Calculated values of minimum direct gaps across crystals that contain oxygen

We compute the minimum direct gaps of 17 crystals that contain oxygen with WC, using GPAW 26.7.0, and collect the results in the table below. The crystal structures come from a prior relaxation with PBE. Unlike the other columns, the mean atomic mass is not a calculated result. It follows from the formula alone.

\begin{tabular}{lrr}
\hline
crystal & minimum direct gap (eV) & mean atomic mass (u) \\
\hline
Si2SnO6 (C222) & 3.17 & 30.10 \\
NaAuO2 (C2/m) & 1.48 & 62.99 \\
LaGa2BiO6 (P4/mmm) & 2.67 & 58.33 \\
SnO2 (Pbcn) & 0.90 & 50.24 \\
InFeO3 (R-3) & 0.81 & 43.73 \\
SnSiO4 (F222) & 2.50 & 35.13 \\
NbVTl6O8 (Amm2) & 2.15 & 93.63 \\
CsLiNb2O6 (R3) & 3.95 & 42.17 \\
HfTiPb2O6 (P4/mmm) & 1.65 & 73.68 \\
W3SeO12 (Pmm2) & 0.86 & 51.40 \\
SiO2 (R32) & 6.35 & 20.03 \\
HfTiO4 (P2\_1/c) & 2.01 & 48.39 \\
LaYAl2O6 (R32) & 4.54 & 37.78 \\
HfWO5 (Pm) & 0.60 & 63.19 \\
TiSi3O8 (C2) & 4.39 & 21.68 \\
SiGeO4 (R-3m) & 3.95 & 27.45 \\
Si2GeSnO8 (P2/m) & 2.08 & 31.29 \\
\hline
\end{tabular}

SiO2 has the largest minimum direct gap in the table (6.35 eV), and HfWO5 has the smallest minimum direct gap (0.60 eV). The mean atomic mass and the minimum direct gap run in opposite directions: where the mean atomic mass is higher, the minimum direct gap is usually smaller. One exception is NbVTl6O8: its mean atomic mass is higher than that of InFeO3 (93.63 u against 43.73 u), yet its minimum direct gap is larger (2.15 eV against 0.81 eV). For the 6 entries that contain silicon, the average minimum direct gap comes to 3.74 eV, while the remaining entries average 1.97 eV.